A table of computed mean nearest-neighbour distance and density of states near the Fermi level for films with (110) faces

We report the mean nearest-neighbour distance and density of states near the Fermi level of 9 films with (110) faces. All values were computed with PBEsol in VASP.

| crystal | crystal structure | film | mean nearest-neighbour distance (Å) | DOS within 0.2 eV of the Fermi level (states/eV per atom) |
|---|---|---|---|---|
| SrLaCd2(110) | – | 11 Å, La at the surface | 3.29 | 0.86 |
| Al2CoIr(110) | Heusler | 6.2 Å | 2.49 | 0.73 |
| AlGaCo2(110) | – | 8 Å, Ga at the surface | 2.42 | 0.72 |
| In(110) | – | 13 Å, In at the surface | 3.18 | 0.57 |
| LiPd2Bi(110) | Heusler | 9.1 Å | 2.67 | 0.46 |
| TaTe3Se(110) | – | 9 Å, Se at the surface | 2.71 | 0.43 |
| MgIn2Pd3(110) | – | 14 Å, Mg at the surface | 2.76 | 0.39 |
| Ti2CN(110) | P4/mmm | 8.5 Å | 2.06 | 0.25 |
| Li3Al2Ga2In(110) | – | 9 Å, In at the surface | 2.68 | 0.22 |

The mean nearest-neighbour distance and the density of states near the Fermi level show no clear relation in this table. SrLaCd2(110) has the highest density of states near the Fermi level in the table, at 0.86 states/eV per atom. Li3Al2Ga2In(110) has the lowest, at 0.22 states/eV per atom.